**Bismuth-doped crystals: change in volume per atom and density of states near the Fermi level**

This table gives calculated values of the change in volume per atom and density of states near the Fermi level for 12 bismuth-doped crystals, with every calculation done in VASP at the PBE level.

| crystal | crystal structure | defect | change in volume (%) | DOS within 0.4 eV of the Fermi level (states/eV per atom) |
|---|---|---|---|---|
| CdSn5O6 | Pmm2 | Bi-doped, cell of 24 atoms | -1.969 | 0.13 |
| CaZn2Sb2 | P-3m1 | Bi-doped, cell of 30 atoms | 0.785 | 0.16 |
| Si2GeC | P3m1 | Bi-doped, cell of 36 atoms | 2.304 | 0.26 |
| ZrAs2 | Pnma | Bi-doped, cell of 24 atoms | 2.369 | 0.21 |
| Re2PbO6 | R-3m | Bi-doped, cell of 27 atoms | 3.527 | 0.35 |
| TaNbVN3 | R3 | Bi-doped, cell of 24 atoms | 3.957 | 0.20 |
| NbSiC2 | P6_3mc | Bi-doped, cell of 32 atoms | 4.112 | 0.38 |
| ZrTi2N3 | Immm | Bi-doped, cell of 30 atoms | 4.633 | 0.40 |
| Ir3RuO8 | Cmmm | Bi-doped, cell of 24 atoms | 5.022 | 0.53 |
| CoSi2 | fluorite | Bi-doped, cell of 24 atoms | 5.122 | 0.35 |
| NiSi2 | fluorite | Bi-doped, cell of 24 atoms | 6.040 | 0.32 |
| VO2 | P4_2/mnm | Bi-doped, cell of 24 atoms | 7.122 | 0.44 |

The change in volume per atom and the density of states near the Fermi level appear to be linked, since a larger change in volume per atom generally comes with a higher density of states near the Fermi level in this set. When Bi-doped NiSi2 and Bi-doped NbSiC2 are compared, the tendency is reversed: Bi-doped NiSi2 has the larger change in volume per atom, 6.040 % against 4.112 %, yet its density of states near the Fermi level is lower, 0.32 states/eV per atom against 0.38 states/eV per atom.